For 9 crystals that contain arsenic, we calculated the volume per atom and formation energy with SCAN in VASP 6.6.1, and the results are listed in the table.

| crystal | structure | volume per atom (Å³) | formation energy (eV/atom) |
|---|---|---|---|
| Ag6SbAsO8 | P23 | 14.8 | −0.70 |
| Nb6As5P | P-62m | 17.3 | −0.79 |
| Al3AsPN | P3m1 | 17.5 | −0.64 |
| Mg3As2 | Pn-3m | 23.2 | −0.57 |
| Mg4AsCl5 | P-62m | 24.7 | −1.68 |
| GaInAs2 | Aem2 | 25.3 | −0.34 |
| GaInSbAs | Pmm2 | 28.5 | −0.21 |
| Sb3As | R-3m | 28.5 | 0.03 |
| In3Sb2As | I-4m2 | 32.4 | −0.21 |

On the whole, volume per atom and formation energy move in the same direction here. Crystals with a larger volume per atom mostly show a higher formation energy. Mg4AsCl5 and Ag6SbAsO8 run against this: Mg4AsCl5 has the larger volume per atom (24.7 Å³ against 14.8 Å³), yet its formation energy is lower (−1.68 eV/atom against −0.70 eV/atom). The mean volume per atom is 28.7 Å³ for the 3 crystals that contain indium and 21.0 Å³ for all the others.